The gap between filled and empty levels and maximum shift of a host atom of 12 point defects in crystals that contain tellurium were computed at the PBE level with GPAW. The table below gives the results.

```
crystal,crystal structure,defect,gap between filled and empty levels (eV),max. shift of a host atom (Å)
Ge2Sb2Te5,Cm,"Ge interstitial, cell of 37 atoms",0.0,0.2
Cd3TeSeS,P3m1,"Cd interstitial, cell of 25 atoms",0.0,0.2
KNaTe,Pnma,"K interstitial, cell of 25 atoms",0.0,0.8
AsPTe3,–,"Te-on-P antisite, sheet, cell of 30 atoms",0.0,0.3
Bi2Te3,–,"Bi-on-Te antisite (6-fold site), sheet, cell of 35 atoms",0.0,0.1
GaTe,–,"Te-on-Ga antisite (site 3 of 3), sheet, cell of 36 atoms",0.3,0.6
InBi2SbTe3Se3,–,"Se-on-Te antisite (next to 1 Bi and 2 In), sheet, cell of 20 atoms",0.6,0.1
ZnTe,I-4m2,"Te interstitial, +1.2% biaxial strain in the (001) plane, cell of 33 atoms",0.8,1.4
BaTe,rock salt,"C interstitial, cell of 33 atoms",0.9,0.4
Bi4Te3Se3,–,"Te-on-Se antisite (3-fold site), sheet, cell of 20 atoms",0.9,0.0
Cd8Te6SeS,Pmm2,"Te vacancy (site 3 of 3), cell of 31 atoms",1.0,0.9
TeO2,P4_32_12,"O interstitial, cell of 25 atoms",2.1,0.3
```

Of all entries, the Te interstitial in ZnTe gave the largest maximum shift of a host atom (1.4 Å) and the Te-on-Se antisite in Bi4Te3Se3 the smallest (0.0 Å). Across the entries, the gap between filled and empty levels and the maximum shift of a host atom varied without a clear pattern between them. For the 3 entries that contain bismuth, the mean maximum shift of a host atom came to 0.1 Å. For the others it came to 0.6 Å.